For 14 crystals that contain selenium, the shear modulus and bulk modulus were calculated with MACE-MPA-0 using MACE, and the results are given below. The mean atomic mass is not a calculated result but follows from the formula.

| crystal | shear modulus (GPa) | bulk modulus (GPa) | mean atomic mass (u) |
|---|---|---|---|
| Pb4Te2SeS (P4/mmm) | 20.50 | 40.1 | 149 |
| Pb2SeS (P3m1) | 15.22 | 30.2 | 131 |
| ZnCdHgSe3 (P3m1) | 14.65 | 43.4 | 103 |
| SrHfSe3 (cubic perovskite) | 26.57 | 63.6 | 101 |
| TaBiSe2O2 (Cmmm) | 19.16 | 88.5 | 97 |
| Cd5TeSe2S2 (I-4m2) | 13.82 | 42.6 | 91 |
| AlGaAg2Se4 (I-4) | 16.02 | 48.3 | 79 |
| Sn4Se3S5 (Cm) | 21.56 | 34.5 | 73 |
| Zn4HgSe2S3 (R3m) | 23.62 | 57.5 | 72 |
| Ge4Se3S (Pm-3m) | 33.61 | 63.3 | 70 |
| Sc2ZrAs2Se2 (Pmmm) | 46.17 | 75.8 | 70 |
| SrCuSeO (Cmcm) | 26.42 | 53.3 | 62 |
| Mg4TeSe3 (P-43m) | 17.37 | 45.7 | 58 |
| CaZrSeO2 (P4/mmm) | 48.30 | 98.0 | 48 |

The shear modulus and the bulk modulus tend to rise together: a higher shear modulus usually goes with a higher bulk modulus. Compare Sn4Se3S5 and AlGaAg2Se4: the shear modulus is 21.56 GPa for Sn4Se3S5 and 16.02 GPa for AlGaAg2Se4, while the bulk modulus is 34.5 GPa and 48.3 GPa. So the crystal with the higher shear modulus here has the lower bulk modulus.